The table below gives the maximum zone-centre phonon frequency without LO shift, density and lattice parameter c of 8 crystals of space group R-3c that contain oxygen. All values were calculated with PBEsol in the unnamed plane-wave code.

| crystal | max. phonon at Γ, no LO shift (cm⁻¹) | density (g/cm³) | c (Å) |
|---|---|---|---|
| CaCO3 | 1429 | 2.74 | 16.8803 |
| TeO3 | 787 | 6.24 | 13.1287 |
| LuYO3 | 652 | 7.54 | 14.1407 |
| TiBiO3 | 645 | 8.51 | 12.6650 |
| Sc2O3 | 638 | 3.98 | 14.1261 |
| Ni2O3 | 608 | 6.28 | 13.0884 |
| Y2O3 | 578 | 5.25 | 14.9456 |
| La2O3 | 508 | 6.31 | 15.4203 |

The maximum zone-centre phonon frequency without LO shift ranges from 508 cm⁻¹ for La2O3 to 1429 cm⁻¹ for CaCO3. Knowing the maximum zone-centre phonon frequency without LO shift of a crystal in this table tells little about its density. Along Sc2O3 638 cm⁻¹, Y2O3 578 cm⁻¹, La2O3 508 cm⁻¹, where only one element moves down its group, the maximum zone-centre phonon frequency without LO shift falls step by step. Although TiBiO3 and Sc2O3 agree closely in maximum zone-centre phonon frequency without LO shift (645 cm⁻¹, 638 cm⁻¹), they differ clearly in density (8.51 g/cm³, 3.98 g/cm³).